The 7 crystals of space group P4/mmm in the table come with their densities of states near the Fermi level. These are PBE+SOC results from FLEUR MaX-R8.1. Structure relaxation was done separately, with PBEsol. Mean atomic masses were not calculated. They were taken from the formulas.

\begin{tabular}{lrr}
\hline
crystal & mean atomic mass (u) & DOS within 0.2 eV of the Fermi level (states/eV per atom) \\
\hline
Cd3SnSe4 & 96 & 0.157 \\
HfNbCN & 74 & 0.355 \\
GaTlBi2 & 173 & 0.516 \\
ZrHfCN & 74 & 0.234 \\
ZrHfAsC & 89 & 0.324 \\
VWSi2Ge2 & 73 & 0.320 \\
Cd3SnTe4 & 121 & 0.288 \\
\hline
\end{tabular}

The density of states near the Fermi level ranges from 0.157 states/eV per atom for Cd3SnSe4 to 0.516 states/eV per atom for GaTlBi2. Sorting by mean atomic mass does not bring any clear order into the density of states near the Fermi level.